## Computed mean nearest-neighbour distance, maximum zone-centre phonon frequency without LO shift and density for a set of crystals that contain bismuth

Listed below are the mean nearest-neighbour distance, maximum zone-centre phonon frequency without LO shift and density of 7 crystals that contain bismuth, as obtained from calculations at the PBEsol level with SIESTA. The mean atomic mass is determined by the formula of each crystal and is therefore independent of the calculations.

\begin{tabular}{lrrrrr}
\hline
crystal & structure & mean nearest-neighbour distance (Å) & mean atomic mass (u) & max. phonon at Γ, no LO shift (cm⁻¹) & density (g/cm³) \\
\hline
NiPdBi2 & P-3m1 & 2.72 & 145.8 & 194.1 & 11.6 \\
LaBi2 & Cmce & 3.21 & 185.6 & 130.9 & 9.6 \\
NaBi3 & Cu3Au type & 3.48 & 162.5 & 148.6 & 9.1 \\
Li6BiP & P-6m2 & 2.56 & 35.2 & 491.9 & 3.3 \\
AlGaBi2 & P-4m2 & 2.76 & 128.7 & 290.3 & 6.6 \\
YBi2 & Cmce & 3.15 & 169.0 & 138.3 & 9.5 \\
ScGaBi2O6 & R-3 & 2.09 & 62.9 & 674.0 & 8.2 \\
\hline
\end{tabular}

ScGaBi2O6 shows the highest maximum zone-centre phonon frequency without LO shift in the set, 674.0 cm⁻¹, while the lowest maximum zone-centre phonon frequency without LO shift, 130.9 cm⁻¹, is found for LaBi2. In the majority of cases, the crystals of higher mean atomic mass are those of lower maximum zone-centre phonon frequency without LO shift. An exception is ScGaBi2O6. Its mean atomic mass (62.9 u) is higher than that of Li6BiP (35.2 u), yet its maximum zone-centre phonon frequency without LO shift, 674.0 cm⁻¹, is higher than the 491.9 cm⁻¹ of Li6BiP.